Cadmium-doped crystals: maximum atomic spin moment and maximum gap near the Fermi level

The table lists the maximum atomic spin moment and maximum gap near the Fermi level of 13 cadmium-doped crystals, calculated with HSE06 in the unnamed plane-wave code. Geometries were relaxed with r2SCAN before the runs reported here.

```
crystal,crystal structure,defect,max. spin moment of an atom (μB),max. gap near the Fermi level (eV)
NbAu3Te4,P-43m,"Cd-doped, cell of 32 atoms",0.4,0.56
AlGa2InAs4,P-4m2,"Cd-doped, cell of 32 atoms",0.1,0.83
Zn2GaNO2,Cmc2_1,"Cd-doped, cell of 36 atoms",0.4,1.00
GaAgO2,Pna2_1,"Cd-doped, cell of 32 atoms",0.2,1.01
LiAuF6,R-3,"Cd-doped, cell of 32 atoms",0.4,2.02
MgGaInO4,R3m,"Cd-doped, cell of 28 atoms",0.2,2.73
Al2GaN3,P3m1,"Cd-doped, cell of 48 atoms",0.2,2.96
MgInAg2F7,Imma,"Cd-doped, cell of 44 atoms",0.5,3.01
GaAl3N4,Pm,"Cd-doped, cell of 32 atoms",0.5,3.27
ZrO2,P2_1/c,"Cd-doped, cell of 24 atoms",0.6,3.81
YGaO3,Pnma,"Cd-doped, cell of 40 atoms",0.2,4.27
Sc2AlInO6,R3,"Cd-doped, cell of 40 atoms",0.1,4.42
GaF3,R-3c,"Cd-doped, cell of 32 atoms",0.2,6.34
```

The largest maximum gap near the Fermi level in the table belongs to Cd-doped GaF3 (6.34 eV), the smallest to Cd-doped NbAu3Te4 (0.56 eV). Here the maximum atomic spin moment does not follow the maximum gap near the Fermi level in any obvious way.